Using VASP at the LAK level, we have calculated the band gaps of 7 crystals that contain oxygen, and the table below sets them side by side. Before these calculations were made, the crystal structures had been relaxed with a different method, r2SCAN. Unlike the other columns, the mean atomic mass is not calculated but simply read off from the formula.

```
crystal,structure,mean atomic mass (u),band gap (eV)
W3MoO12,Pmm2,52.47,0.86
Sr2TaSnO6,P4/mmm,57.09,0.00
Ba2TaBiO6,P4/mmm,76.06,0.00
TiO2,Pbca,26.62,2.82
InO,I4/mmm,65.41,1.26
LaZrAlPbO6,F-43m,56.03,3.90
ZrTaPb2O6,P4/mmm,78.26,0.00
```

The 3 crystals that contain tantalum have a mean band gap of 0.00 eV, while the remaining ones average 2.21 eV. On the whole, crystals with a larger band gap tend to have a lower mean atomic mass, although the trend is not without exceptions. The tendency does not hold for InO and W3MoO12. With a larger band gap (1.26 eV against 0.86 eV), InO still has a higher mean atomic mass (65.41 u against 52.47 u).